Calculated bulk modulus and density for crystals of space group R3m

We look at 11 crystals of space group R3m in this table. The bulk modulus and density were calculated with MACE-MPA-0, using MACE.

<table>
<tr><th>crystal</th><th>bulk modulus (GPa)</th><th>density (g/cm³)</th></tr>
<tr><td>TaNb2MoC3</td><td>281.4</td><td>9.744</td></tr>
<tr><td>Zr2Hf2C3N</td><td>269.1</td><td>9.694</td></tr>
<tr><td>BiSb</td><td>33.0</td><td>7.902</td></tr>
<tr><td>RbYb2TlSe2S2</td><td>30.2</td><td>6.374</td></tr>
<tr><td>TlCdSbS</td><td>39.3</td><td>6.016</td></tr>
<tr><td>Ga7SbAs3N3</td><td>67.6</td><td>5.551</td></tr>
<tr><td>Al2GaIn4Sb7</td><td>43.7</td><td>5.103</td></tr>
<tr><td>Si6PbC7</td><td>207.6</td><td>4.671</td></tr>
<tr><td>Mn2TeSe</td><td>38.1</td><td>4.457</td></tr>
<tr><td>Si6Ge3SnC4</td><td>95.3</td><td>4.449</td></tr>
<tr><td>Al4SbAs2P</td><td>75.5</td><td>3.559</td></tr>
</table>

The highest density belongs to TaNb2MoC3 (9.744 g/cm³). The lowest density belongs to Al4SbAs2P (3.559 g/cm³). In this table, the bulk modulus and the density show no clear relation.